For 12 crystals that contain zirconium, we calculated the formation energy, mean nearest-neighbour distance and density of states near the Fermi level. The calculations used SCAN and were carried out in GPAW 26.7.0.

\begin{tabular}{lrrr}
\hline
crystal & formation energy (eV/atom) & mean nearest-neighbour distance (Å) & DOS within 0.2 eV of the Fermi level (states/eV per atom) \\
\hline
ZrB2 (P6/mmm) & -1.053 & 2.0632 & 0.095 \\
ZrMoN2 (P-6m2) & -1.030 & 2.2004 & 0.200 \\
ZrP (P6\_3/mmc) & -1.564 & 2.6173 & 0.291 \\
ZrAlCu2 (Heusler) & -0.463 & 2.6782 & 0.290 \\
ZrCu2Au (Heusler) & -0.383 & 2.6921 & 0.459 \\
ZrCu2Ag (Heusler) & -0.116 & 2.7071 & 0.655 \\
ZrCu2Hg (Heusler) & -0.219 & 2.7339 & 0.307 \\
ZrCdCu2 (Heusler) & -0.227 & 2.7375 & 0.316 \\
ZrRu (CsCl type) & -0.819 & 2.8158 & 0.241 \\
ZrHf (CsCl type) & 0.141 & 3.0557 & 1.693 \\
LuZrHf2 (Pmm2) & 0.027 & 3.1412 & 0.732 \\
ZrHf (R-3m) & 0.067 & 3.1646 & 1.408 \\
\hline
\end{tabular}

There is a clear tendency here. The mean nearest-neighbour distance is usually larger when the formation energy is higher. Compare ZrCu2Ag with ZrRu. The formation energy is -0.116 eV/atom for ZrCu2Ag and -0.819 eV/atom for ZrRu. The mean nearest-neighbour distance is 2.7071 Å for ZrCu2Ag and 2.8158 Å for ZrRu. So ZrCu2Ag has the higher formation energy but the smaller mean nearest-neighbour distance. The mean nearest-neighbour distance spans a range from 2.0632 Å for ZrB2 to 3.1646 Å for ZrHf (R-3m).